Below, 9 point defects in crystals that contain oxygen are listed together with their maximum atomic spin moment and maximum gap near the Fermi level. All values were obtained from calculations with PBE in GPAW 26.7.0.

```
crystal	crystal structure	defect	max. spin moment of an atom (μB)	max. gap near the Fermi level (eV)
MgAl2O4	spinel	Mg vacancy, cell of 27 atoms	0.275	4.415
Si3GeO8	C2/m	Ag-doped, cell of 36 atoms	0.371	2.470
NaInO2	R-3m	Na vacancy, +2.4% biaxial strain in the (0001) plane, cell of 27 atoms	0.077	1.748
La2CrAlO6	R-3	Cr vacancy, cell of 39 atoms	1.878	1.092
LaYAl2O6	Imm2	Pb-doped, cell of 40 atoms	0.250	1.962
SiO2	P1	B-doped, cell of 48 atoms	0.240	5.908
Sr2ZrSnO6	I4/m	Sr vacancy, cell of 29 atoms	0.111	3.930
AlInO3	P6_3/mmc	F interstitial, cell of 31 atoms	0.175	2.292
Na3BrO	Pm-3m	S-doped, cell of 40 atoms	0.102	2.053
```

Within this set, the maximum atomic spin moment gives no clear indication of the maximum gap near the Fermi level. With 5.908 eV, the maximum gap near the Fermi level of B-doped SiO2 is the largest in the table. That of the Cr vacancy in La2CrAlO6, 1.092 eV, is the smallest.